**Values of mean nearest-neighbour distance and lattice parameter c across crystals of space group R-3m that contain oxygen**

We ran PBEsol+U calculations in the unnamed plane-wave code on 6 crystals of space group R-3m that contain oxygen and collected their mean nearest-neighbour distance and lattice parameter c in the table below. Keep in mind that the mean atomic mass is fixed by the formula and is not an output of the calculations.

```
crystal	mean nearest-neighbour distance (Å)	mean atomic mass (u)	c (Å)
ScAuO2	2.05	68.48	18.136
CoPdO2	1.91	49.34	17.625
ScAgO2	2.06	46.21	18.410
CuScO2	1.91	35.12	17.115
MgZnO2	2.11	30.42	14.622
LiScO2	1.85	20.97	16.902
```

No crystal in the table has a lattice parameter c above that of ScAgO2 (18.410 Å) or below that of MgZnO2 (14.622 Å). Crystals with a higher mean atomic mass tend to have a larger lattice parameter c as well, though this is a tendency and not a strict rule. An exception to watch for is ScAuO2. Its mean atomic mass of 68.48 u is above the 46.21 u of ScAgO2, and still its lattice parameter c (18.136 Å) is smaller than that of ScAgO2 (18.410 Å).